We calculated the lattice parameter a, formation energy and lattice parameter b for 6 crystals of space group Pmma that contain sulfur with PBE+D3(BJ) in VASP, and the results are listed below. Unlike the other columns, the mean atomic mass is not calculated from the crystal structure but from the formula alone.

```
crystal	a (Å)	formation energy (eV/atom)	mean atomic mass (u)	b (Å)
NbMoS4	11.870	-1.0762	52.8	3.23
WMoS4	12.100	-0.9795	68.0	3.15
ReMoS4	12.061	-0.7063	68.4	3.11
ZrMoS4	11.820	-1.1275	52.6	3.31
VMoS4	11.735	-0.9821	45.9	3.14
TaWS4	11.991	-1.0474	82.2	3.23
```

The largest lattice parameter b belongs to ZrMoS4 (3.31 Å), and the smallest to ReMoS4 (3.11 Å). Crystals with a higher formation energy mostly have a smaller lattice parameter b. WMoS4 and VMoS4 go against this. With -0.9795 eV/atom, WMoS4 has the higher formation energy (for VMoS4 it is -0.9821 eV/atom), but the lattice parameter b of WMoS4, 3.15 Å, is larger than that of VMoS4, 3.14 Å.